For 10 point defects in crystals that contain cadmium, we calculated the change in volume per atom and distance to the site's neighbours with PBEsol, using Quantum ESPRESSO 7.5, and collect the results here.

```
crystal     crystal structure                      defect  change in volume (%)  mean distance to neighbours (Å)
CdO               zinc blende                     6.25% Y                  0.69                           2.1423
CdHgS2                   P3m1                    12.5% Br                  5.21                           2.8850
HgCdSe2                  P3m1                      25% In                  1.63                           2.6503
Cd3HgS4                 P-43m  Ag-doped, cell of 32 atoms                 -0.78                           2.4693
CdCu2SnO4                C2/m                      25% Zn                  2.33                           1.8833
CdCu2SnSe4              I-42m  Sb-doped, cell of 32 atoms                  0.77                           2.6736
CdHgTeSe                 P3m1  Cu-doped, cell of 36 atoms                 -2.00                           2.5009
KCdSb                  P4/nmm  Ga-doped, cell of 24 atoms                  0.23                           2.8526
Cd3HgTe3S                P3m1                     16.7% P                 -4.33                           2.5599
CdHgTeS                  Pmm2                     12.5% P                 -2.34                           2.4656
```

In this table, change in volume per atom and distance to the site's neighbours show no clear relation. Of all entries, CdHgS2 with 12.5% Br has the largest distance to the site's neighbours, at 2.8850 Å, and CdCu2SnO4 with 25% Zn the smallest, at 1.8833 Å.